### Computed density, mean nearest-neighbour distance and effective electron mass of crystals that contain silver

Here we have 12 crystals that contain silver. Their density, mean nearest-neighbour distance and effective electron mass were computed with r2SCAN+D3(BJ), using VASP.

```
crystal    structure  density (g/cm³)  mean nearest-neighbour distance (Å)  electron mass (mₑ)
Li3AgBr4       Pm-3m            4.335                               2.7793                 0.3
LiAg3Cl4       Pm-3m            4.848                               2.7245                 0.3
LiAgCl2       P4/mmm            3.970                               2.6868                 0.3
AgBiSCl2        Cmcm            5.888                               2.6412                 0.4
AgBiP2Se6        R-3            5.542                               2.3231                 0.3
AgSbP2Se6         C2            4.962                               2.3179                 0.7
Ag6AsPS6          R3            5.462                               2.3023                 0.5
Ag2TeO3         Pma2            7.442                               2.0807                 0.7
MgAg2F12       P-4m2            3.594                               1.9287                 0.9
AgNO2           Imm2            4.942                               1.5092                 1.7
AgCNO         P2_1/m            4.416                               1.4249                 1.6
AgC2N3          Cmcm            3.577                               1.3342                 0.4
```

At one end of the density range we find Ag2TeO3 with 7.442 g/cm³, and at the other end AgC2N3 with 3.577 g/cm³. The density and the mean nearest-neighbour distance appear to vary independently across this table.